For 12 crystals of space group I-4, I computed the elastic constant C11, elastic constant C13 and Poisson's ratio with UPET at the PET-MAD-S 1.6 level, and the results are collected in the following table.

\begin{tabular}{lrrr}
\hline
crystal & C11 (GPa) & C13 (GPa) & Poisson's ratio \\
\hline
Cu2HgSnSe4 & 71 & 50.17 & 0.347 \\
Li2AlInSe4 & 50 & 30.84 & 0.289 \\
Li2AlInS4 & 60 & 37.95 & 0.292 \\
Li2AlInTe4 & 36 & 22.73 & 0.294 \\
HfGe2SnO8 & 415 & 133.11 & 0.333 \\
GaPO4 & 59 & 23.21 & 0.192 \\
LiZnPSe4 & 46 & 23.75 & 0.266 \\
Cu2HgSnTe4 & 60 & 40.47 & 0.337 \\
HfSi5N8 & 311 & 189.92 & 0.326 \\
Li2ZnSiS4 & 67 & 40.59 & 0.292 \\
HfGe5N8 & 237 & 153.28 & 0.334 \\
BaCaW2O8 & 120 & 51.02 & 0.324 \\
\hline
\end{tabular}

Crystals with a higher Poisson's ratio mostly have a higher elastic constant C13 as well. Cu2HgSnSe4 does not fit this tendency: its Poisson's ratio is higher than that of HfSi5N8 (0.347 against 0.326), yet its elastic constant C13 is lower (50.17 GPa against 189.92 GPa). For Li2AlInS4 0.292, Li2AlInSe4 0.289, Li2AlInTe4 0.294, which varies only one element down a group of the periodic table, the Poisson's ratio changes direction along the way. The mean Poisson's ratio is 0.339 for the 3 crystals that contain tin and 0.290 for the others.